Gap between filled and empty levels and outward shift of the neighbours across point defects in crystals that contain sulfur

The table below has 9 point defects in crystals that contain sulfur in it. The columns are gap between filled and empty levels and outward shift of the neighbours. None of it is measured. It all comes from PBE+D3(BJ) runs in GPAW 26.7.0.

\begin{tabular}{lrrrr}
\hline
crystal & crystal structure & defect & gap between filled and empty levels (eV) & mean outward shift of neighbours (Å) \\
\hline
Mo2Se3S & P-3m1 & S-on-Mo antisite (next to 3 S and 3 Se), cell of 36 atoms & 0.00 & 0.06 \\
Ga3InSe3S & P3m1 & S-on-In antisite, cell of 32 atoms & 0.00 & 0.04 \\
WMoS4 & P-6m2 & W vacancy, +2\% biaxial strain in the (0001) plane, cell of 23 atoms & 0.00 & 0.03 \\
WMo3Se5S3 & P3m1 & S vacancy (site 1 of 3), cell of 35 atoms & 0.10 & 0.01 \\
Mo2TeSeS2 & P3m1 & Mo vacancy (next to 3 S and 3 Se), cell of 23 atoms & 0.00 & -0.03 \\
GeS2 & P4\_2/nmc & Ge-on-S antisite, cell of 24 atoms & 0.61 & -0.06 \\
W4Se3S5 & P3m1 & Se vacancy (site 2 of 3), cell of 35 atoms & 0.03 & -0.06 \\
W3MoSe7S & P3m1 & Se vacancy (site 4 of 7), cell of 35 atoms & 0.47 & -0.08 \\
GaInS2 & P-3m1 & Ga-on-In antisite, +0.75\% biaxial strain in the (0001) plane, cell of 32 atoms & 0.90 & -0.13 \\
\hline
\end{tabular}

For the outward shift of the neighbours, the two ends are the S-on-Mo antisite in Mo2Se3S at 0.06 Å and the Ga-on-In antisite in GaInS2 at -0.13 Å. Put the gap between filled and empty levels next to the outward shift of the neighbours. Mostly, when one goes up, the other goes down. But look at the S vacancy in WMo3Se5S3 and the Mo vacancy in Mo2TeSeS2. The S vacancy in WMo3Se5S3 has the larger gap between filled and empty levels, 0.10 eV against 0.00 eV. Yet its outward shift of the neighbours is larger: 0.01 Å against -0.03 Å.